# Work function and mean nearest-neighbour distance of films with (001) faces

Here you will find calculated values of the work function and mean nearest-neighbour distance for 11 films with (001) faces. The calculations were done with PBE in GPAW 26.7.0.

```
crystal,crystal structure,film,work function (eV),mean nearest-neighbour distance (Å)
In(001),I4/mmm,9.1 Å,3.885,3.3652
Au3Pt2(001),–,"10 Å, Pt at the surface",5.787,2.8669
InAs(001),rock salt,17.3 Å,4.532,2.8200
Al2Ga(001),Immm,8.7 Å,3.965,2.7882
Pd(001),fcc,5.9 Å,5.110,2.7654
MoSiGe(001),Cmcm,11.6 Å,4.216,2.5838
NbW2Si6(001),C2/m,4.5 Å,4.774,2.5557
Hf3Ti2Ni5(001),–,"10 Å, Ti at the surface",4.052,2.5178
Ni2Cu3(001),C2/m,4.0 Å,4.581,2.4438
CoIrSiGe(001),P2_1,9.5 Å,4.910,2.3664
MnFeO2(001),I4_1/amd,8.9 Å,3.327,2.1537
```

Of all crystals in the table, Au3Pt2(001) has the largest work function (5.787 eV) and MnFeO2(001) the smallest (3.327 eV). There is no clear connection between the work function and the mean nearest-neighbour distance among these crystals.